Band gaps of crystals of space group P4/nmm that contain fluorine

Here are 7 crystals of space group P4/nmm that contain fluorine. We calculated their band gaps with PBE0@PBE, using GPAW. The structures weren't relaxed with the same method. That was done beforehand with PBEsol. The mean atomic mass isn't a calculated result. It follows straight from the formula.

| crystal | band gap (eV) | mean atomic mass (u) |
|---|---|---|
| BaCdSbF | 1.5 | 97.62 |
| LaSF | 3.2 | 63.32 |
| BaLiTeF | 4.1 | 72.72 |
| PbClF | 5.2 | 87.22 |
| BaClF | 7.6 | 63.93 |
| SrClF | 8.1 | 47.36 |
| CaClF | 8.1 | 31.51 |

The mean atomic mass and the band gap mostly pull in opposite directions. The crystals with the higher mean atomic mass tend to have the smaller band gap. Here's an exception. The mean atomic mass of PbClF, 87.22 u, is higher than the 63.32 u of LaSF. Even so, the band gap of PbClF is larger: 5.2 eV, where LaSF has 3.2 eV. LaSF and BaClF have nearly equal mean atomic masses, 63.32 u and 63.93 u. Their band gaps differ clearly, 3.2 eV and 7.6 eV. Split the table. The 4 crystals that contain chlorine have a mean band gap of 7.2 eV. The others have 2.9 eV.